For 12 crystals of space group Amm2 that contain antimony, density and mean nearest-neighbour distance were calculated with PET-MAD-S 1.6 using UPET 0.3.1. The results are given below.

```
crystal       density (g/cm³)  mean nearest-neighbour distance (Å)
In4SbAs3                  5.6                                2.665
Al3GaSbAs2P               4.0                                2.448
GaIn3Sb3P                 5.4                                2.613
GaIn3Sb3N                 5.9                                2.410
AlIn3Sb4                  5.3                                2.750
Ta2NbSbO10                5.1                                1.872
K4Ag2BiSb                 4.2                                3.163
Na4Ag2SbAs                4.3                                2.841
Ga2In4Sb3As3              6.6                                2.723
GaIn3Sb3As                5.6                                2.654
Al3InSb4                  4.6                                2.690
Al3GaSb3P                 4.2                                2.529
```

Density and mean nearest-neighbour distance do not follow each other in any evident way here. Of the crystals in the table, 7 contain indium. Their mean density is 5.6 g/cm³, compared with 4.4 g/cm³ for the others.